Calculated density and volume per atom of crystals of four elements

This table gives density and volume per atom for 10 crystals of four elements. The values are not measured. They were calculated with PET-OMat-S, using UPET 0.3.1. The mean atomic mass follows from the chemical formula alone, so it is not a calculated result.

```
crystal            density (g/cm³)  mean atomic mass (u)  volume per atom (Å³)
MgTaNbO6 (P4_2nm)             6.15                  43.8                11.831
FeCoNi2Pt4 (Pmmm)            15.91                 126.6                13.210
BaAl2SnO6 (R32)               5.87                  40.6                11.492
MgCd2HgTe4 (Amm2)             5.53                 120.0                36.022
Hf2Pb2N3F3 (Pmmm)             9.57                  87.0                15.097
KPtS6I (P312)                 3.59                  61.5                28.459
NaHf2SbO6 (I-42m)             7.54                  59.8                13.156
Zr2HfTiO8 (I-42m)             6.62                  44.7                11.216
AlAg2Pt2As (P4mm)            11.04                 118.0                17.744
Hf2Si2PCl (P4mm)              7.75                  79.9                17.121
```

Of all crystals in the table, MgCd2HgTe4 has the largest volume per atom and Zr2HfTiO8 the smallest. As a rule of thumb for this table, the larger the volume per atom, the higher the mean atomic mass. Not every pair of crystals follows it. Compare KPtS6I and FeCoNi2Pt4. KPtS6I has the larger volume per atom, 28.459 Å³ against 13.210 Å³. Its mean atomic mass, however, is lower: 61.5 u against 126.6 u. The mean volume per atom is 11.924 Å³ for the 4 crystals that contain oxygen and 21.276 Å³ for the crystals that do not.